For 14 crystals that contain calcium, the net spin moment per atom, volume per atom and formation energy were calculated with PBE, using VASP, and are given in the following table.

| crystal | net moment per atom (μB) | volume per atom (Å³) | formation energy (eV/atom) |
|---|---|---|---|
| Ca3Ni7Si4 (Pnnm) | 0.000 | 14.96 | -0.41 |
| Ca3Fe4Ge4 (I-42m) | 0.000 | 18.43 | -0.36 |
| RbCaFe4As4 (P4/mmm) | 0.000 | 19.48 | -0.41 |
| SrCa4Ni17As8 (Amm2) | 0.000 | 15.31 | -0.45 |
| Ca2MnIn8 (P4/mmm) | 0.000 | 25.40 | -0.21 |
| Ca3Co2Ge3 (Cmcm) | 0.000 | 20.02 | -0.47 |
| Ca2Ni2Ge (Fdd2) | 0.000 | 19.39 | -0.43 |
| CaNi4Sn2 (I4/mcm) | 0.000 | 16.63 | -0.34 |
| CaCo6As4 (P-6m2) | 0.039 | 13.38 | -0.39 |
| Ba2Ca3Co2Sb6 (Pbam) | 0.198 | 31.18 | -0.58 |
| Ca3Li8Co4 (Fm-3m) | 0.275 | 18.36 | 0.30 |
| SrCa4Co5 (P2_1/m) | 0.512 | 23.18 | 0.17 |
| BaCa2MnAs3 (Pnma) | 0.571 | 27.91 | -0.89 |
| CaZnFe4O8 (R3m) | 0.573 | 11.28 | -1.48 |

The volume per atom ranges from 11.28 Å³ for CaZnFe4O8 to 31.18 Å³ for Ba2Ca3Co2Sb6. Within this table, the volume per atom and the net spin moment per atom show no clear relation. Although the volume per atom of Ca3Fe4Ge4 (18.43 Å³) is close to that of Ca3Li8Co4 (18.36 Å³), their net spin moment per atom differs markedly: 0.000 μB against 0.275 μB.